### Maximum shift of a host atom and defect formation energy of point defects in crystals that contain copper

These 11 point defects in crystals that contain copper are listed with their maximum shift of a host atom and defect formation energy, which we calculated with SevenNet-0 in SevenNet.

```
crystal	crystal structure	defect	max. shift of a host atom (Å)	defect formation energy (eV)
InCuSeS	Pmm2	In vacancy, cell of 31 atoms	0.282	2.21
AlCuS2	I-42d	Cu interstitial, cell of 33 atoms	0.173	1.77
CuPd2Sn	P4/mmm	Sn-on-Pd antisite, cell of 32 atoms	0.220	1.14
InCuO2	P6_3/mmc	In interstitial, cell of 33 atoms	0.496	1.12
Al2CoCu	P4/mmm	Cu-on-Al antisite, cell of 32 atoms	0.070	0.74
CuBiSeO	P4/nmm	Bi vacancy, cell of 31 atoms	0.193	0.74
AlCuTe2	R3m	Cu interstitial, cell of 29 atoms	2.434	0.72
Al4CuRu	R-3m	Cu-on-Ru antisite, cell of 24 atoms	0.028	0.36
CuPt	R-3m	Pt-on-Cu antisite, cell of 32 atoms	0.061	0.04
Al5Cu3	Pmm2	Al vacancy (site 2 of 4), cell of 31 atoms	0.610	-0.21
SrCuO2	Cmcm	Li interstitial, cell of 33 atoms	0.163	-1.07
```

The defect formation energy spans from the Li interstitial in SrCuO2, at -1.07 eV, to the In vacancy in InCuSeS, at 2.21 eV. In this table, defect formation energy and maximum shift of a host atom show no clear relation. These are neutral defects. The energies assume that atoms are exchanged with the pure elements.